# Calculated Poisson's ratio and Young's modulus, crystals that contain tungsten

For 11 crystals that contain tungsten, the Poisson's ratio and Young's modulus were calculated with PBEsol using the unnamed code. The results are tabulated below. The column for mean atomic mass came from the chemical formula alone, not from any calculation.

```
crystal     structure  Poisson's ratio  Young's modulus (GPa)  mean atomic mass (u)
W3Mo            Fm-3m           0.2945                  386.0                161.87
WMo         CsCl type           0.2952                  373.0                139.90
WMo            P4/nmm           0.2994                  364.0                139.90
WMo3            Fm-3m           0.3034                  341.8                117.92
LuWO4            Cmmm           0.3326                  202.1                 70.47
Nb2WCN2          Amm2           0.2219                  594.5                 68.28
Ti3WSi2Ge2       Pmmm           0.3236                  163.5                 66.11
LaWO4            Cmmm           0.3690                  136.2                 64.46
WSiC2             R3m           0.2886                  296.0                 58.99
TiNbAl12W2       Pmmm           0.2108                  239.2                 52.01
ScWO4            Cmmm           0.3187                  232.7                 48.80
```

The table showed a tendency for the Poisson's ratio to be lower in crystals whose Young's modulus was higher. One case ran the other way: WMo (CsCl type), with the higher Young's modulus (373.0 GPa against 239.2 GPa for TiNbAl12W2), had a Poisson's ratio of 0.2952, higher than the 0.2108 of TiNbAl12W2.

For WMo (P4/nmm) and WSiC2 the tendency did not hold either. The Young's modulus was 364.0 GPa for WMo (P4/nmm) and 296.0 GPa for WSiC2, so the Young's modulus of WMo (P4/nmm) was higher. The Poisson's ratio was 0.2994 for WMo (P4/nmm) and 0.2886 for WSiC2, so the Poisson's ratio of WMo (P4/nmm) was higher. The highest Poisson's ratio in the table was found for LaWO4, at 0.3690. The lowest Poisson's ratio was that of TiNbAl12W2, at 0.2108.